Overview of the electron affinity, minimum direct gap and ionisation energy of films with (111) faces

The following table contains calculated electron affinity, minimum direct gap and ionisation energy for 9 films with (111) faces. The calculations were done with HSE06@PBE in GPAW. Prior to these calculations, the crystal structures were relaxed with PBE.

| crystal | crystal structure | film | electron affinity (eV) | minimum direct gap (eV) | ionisation energy (eV) |
|---|---|---|---|---|---|
| Cs2SnI6(111) | Fm-3m | 7.0 Å | 4.96 | 1.5 | 6.41 |
| K2PdCl6(111) | Fm-3m | 17.2 Å | 5.40 | 2.5 | 7.87 |
| Rb2TeCl6(111) | Fm-3m | 12.2 Å | 3.24 | 3.6 | 6.76 |
| SrH2(111) | fluorite | 6.8 Å | 1.85 | 4.0 | 4.98 |
| PbF2(111) | fluorite | 6.9 Å | 1.96 | 6.0 | 7.77 |
| Li2O(111) | antifluorite | 21.4 Å | 0.91 | 4.3 | 5.23 |
| Cs2SnCl6(111) | Fm-3m | 18.6 Å | 3.84 | 4.0 | 7.88 |
| CaF2(111) | – | 13 Å, F at the surface | 1.19 | 8.9 | 9.86 |
| Si(111) | diamond | 9.5 Å, H-capped | 3.42 | 2.4 | 5.17 |

- I obtain the largest minimum direct gap for CaF2(111), with 8.9 eV, and the smallest for Cs2SnI6(111), with 1.5 eV.
- Looking at the minimum direct gaps and electron affinities together, a larger minimum direct gap is mostly accompanied by a smaller electron affinity.
- For Cs2SnCl6(111) and Rb2TeCl6(111), the trend is reversed: Cs2SnCl6(111) has the larger minimum direct gap of the two (4.0 eV and 3.6 eV), but the electron affinity of Cs2SnCl6(111) (3.84 eV) is larger than that of Rb2TeCl6(111) (3.24 eV).